# Table of density of states near the Fermi level and work function, films that contain nickel

All values below are calculated results, not measurements: density of states near the Fermi level and work function of 17 films that contain nickel, obtained with vdW-DF-C09 using SIESTA. The input structures are PBEsol-relaxed.

```
crystal,crystal structure,film,DOS within 0.2 eV of the Fermi level (states/eV per atom),work function (eV)
Zn2NiCu(110),Pmmm,6.3 Å,0.455,4.50
Al5Ni7Pt2(110),–,"14 Å, Pt at the surface",0.552,5.08
NiPtGe(100),Pmmn,7.0 Å,0.700,4.78
MnGaNi2(100),I4/mmm,7.5 Å,0.754,4.35
NiPt(110),P4/mmm,9.5 Å,1.631,5.19
CoNiSi4(11-20),R-3m,3.8 Å,0.484,4.62
NiCu(10-10),R-3m,5.0 Å,1.336,4.80
NbNi3(100),I4/mmm,3.6 Å,1.450,4.32
Al5Fe2Ni7(110),–,"14 Å, Fe at the surface",0.646,4.51
Zr2ZnAl2Ni(010),C2/m,3.8 Å,0.981,3.86
AlNi(110),–,"14 Å, Al at the surface",0.492,4.68
NiSi(001),P2_13,8.9 Å,0.312,4.75
SrNi2Ge2(100),I4/mmm,6.2 Å,0.545,3.33
Co3Ni2Ir(10-10),P-3m1,8.8 Å,1.329,4.72
NiAu(001),C2/m,4.3 Å,1.532,5.16
FeNi(001),C2/m,4.3 Å,1.039,3.97
Al5Ni7Ge2(110),–,"14 Å, Ge at the surface",0.431,4.67
```

Sorted by density of states near the Fermi level, the work function values are scattered without a clear pattern. Mean work function: 5.02 eV for the 3 crystals that contain platinum, 4.45 eV for the remaining ones.